The following table holds calculated maximum zone-centre phonon frequency without LO shift, Young's modulus and lattice parameter c for 6 crystals of space group P2 that contain chlorine. We run all calculations with SevenNet-l3i5+D3(BJ) in SevenNet.

```
crystal    max. phonon at Γ, no LO shift (cm⁻¹)  Young's modulus (GPa)   c (Å)
HfTiCl8                                     416                     20  6.2412
ScTaCl8                                     406                     18  6.2791
ScNbCl8                                     406                     17  6.2973
ScVCl8                                      411                     13  6.1184
ZrHfCl4F4                                   644                     13  5.7324
ZrHfI4Cl4                                   354                     12  6.6236
```

As a rule, where the maximum zone-centre phonon frequency without LO shift is higher, the lattice parameter c is smaller. One departure is seen for HfTiCl8, whose maximum zone-centre phonon frequency without LO shift of 416 cm⁻¹ is higher than the 411 cm⁻¹ of ScVCl8, while its lattice parameter c of 6.2412 Å is larger than the 6.1184 Å of ScVCl8.